We calculated maximum atomic spin moment and density of states near the Fermi level for 9 single layers with PBEsol, using FLEUR MaX-R8.1. The table gives the results. The crystal structures were relaxed beforehand with PBE.

| crystal | max. spin moment of an atom (μB) | DOS within 0.2 eV of the Fermi level (states/eV per atom) |
|---|---|---|
| FeI2 | 3.41 | 1.1 |
| NbCrTe4 | 2.55 | 0.5 |
| NbCrSe4 | 2.44 | 0.4 |
| NbCrS4 | 2.40 | 0.5 |
| CoBr2 | 2.28 | 1.8 |
| V2TeSeS2 | 0.65 | 0.6 |
| ReWMo2Te8 | 0.24 | 0.3 |
| ZrTiBi2Br2 | 0.00 | 0.7 |
| VWTe2S2 | 0.00 | 0.6 |

CoBr2 has the highest density of states near the Fermi level in the table, 1.8 states/eV per atom. The lowest density of states near the Fermi level, 0.3 states/eV per atom, belongs to ReWMo2Te8. The maximum atomic spin moment and the density of states near the Fermi level show no clear relation in this table.